**Worked example: lattice parameter c, volume per atom and density of states near the Fermi level of crystals of space group I4/mmm that contain arsenic**

In this exercise we look at 6 crystals of space group I4/mmm that contain arsenic. For each one, the lattice parameter c, volume per atom and density of states near the Fermi level were calculated with optB88-vdW, using SIESTA 5.4.2.

<table>
<tr><th>crystal</th><th>c (Å)</th><th>volume per atom (Å³)</th><th>DOS within 0.2 eV of the Fermi level (states/eV per atom)</th></tr>
<tr><td>SrRu2As2</td><td>11.296</td><td>20.2</td><td>0.4</td></tr>
<tr><td>BaFe2As2</td><td>12.727</td><td>20.4</td><td>0.9</td></tr>
<tr><td>BaCu2As2</td><td>11.497</td><td>21.1</td><td>0.5</td></tr>
<tr><td>BaCr2As2</td><td>13.657</td><td>21.8</td><td>0.7</td></tr>
<tr><td>BaRu2As2</td><td>12.253</td><td>21.9</td><td>0.4</td></tr>
<tr><td>BaMo2As2</td><td>14.615</td><td>22.5</td><td>0.7</td></tr>
</table>

Comparing the columns, crystals with a larger lattice parameter c mostly have a higher density of states near the Fermi level as well. An exception appears with BaMo2As2 and BaFe2As2. Although BaMo2As2 has the larger lattice parameter c (14.615 Å against 12.727 Å), its density of states near the Fermi level of 0.7 states/eV per atom is lower than the 0.9 states/eV per atom of BaFe2As2.